**Crystals of three elements: effective hole mass and band gap**

Using GPAW 26.7.0 with RPBE, the effective hole mass and band gap were calculated for 6 crystals of three elements. The table below shows what came out. The crystal structures used here were relaxed beforehand with a different method, PBEsol. The mean atomic mass is not a result of the calculations. It follows directly from the chemical formula.

| crystal | hole mass (mₑ) | band gap (eV) | mean atomic mass (u) |
|---|---|---|---|
| AlInAs2 (R3m) | 0.13 | 0.72 | 73 |
| ZnGeP2 (I-42d) | 0.20 | 1.30 | 50 |
| Rb4HCl3 (Imma) | 2.79 | 3.80 | 56 |
| HfTeO4 (Cmmm) | 2.81 | 1.37 | 62 |
| BPC2 (P222_1) | 0.29 | 0.73 | 16 |
| Al6Sb5As (Pm) | 0.19 | 0.83 | 70 |

Comparing any two crystals in the table, the one with the larger effective hole mass will usually have the larger band gap too. This is a general pattern rather than a rule without exceptions. HfTeO4 does not follow this pattern. Its effective hole mass of 2.81 mₑ is larger than the 2.79 mₑ of Rb4HCl3, yet its band gap, 1.37 eV, is smaller than that of Rb4HCl3 (3.80 eV). For Rb4HCl3 the effective hole mass is 2.79 mₑ, and for HfTeO4 it is 2.81 mₑ, which is very close. The band gap of the two is not close at all: 3.80 eV compared with 1.37 eV. The band gap spans a range from 0.72 eV for AlInAs2 up to 3.80 eV for Rb4HCl3. These are the smallest and largest values in the table.